# Lattice parameter c and formation energy of crystals of space group I2_12_12_1 that contain phosphorus

This table gives lattice parameter c and formation energy for 8 crystals of space group I2_12_12_1 that contain phosphorus. The values are not measured. They were calculated with MACE-MPA-0, using MACE 0.3.16.

```
crystal,c (Å),formation energy (eV/atom)
MgSiAsP,10.455,-0.37
MgGeAsP,10.842,-0.29
ZnSiAsP,10.703,-0.26
ZnSnAsP,11.658,-0.20
CdSiAsP,10.793,-0.17
ZnSiSbP,11.463,-0.09
AlBSbP,11.069,0.00
InBAsP,11.832,0.07
```

The table shows a tendency for the formation energy to increase with the lattice parameter c. Some crystals do not fit this tendency. The tendency does not hold for ZnSnAsP and AlBSbP. For ZnSnAsP, the lattice parameter c is 11.658 Å and the formation energy is -0.20 eV/atom. For AlBSbP, they are 11.069 Å and 0.00 eV/atom. So ZnSnAsP has the larger lattice parameter c but the lower formation energy. The formation energy is highest for InBAsP, at 0.07 eV/atom, and lowest for MgSiAsP, at -0.37 eV/atom.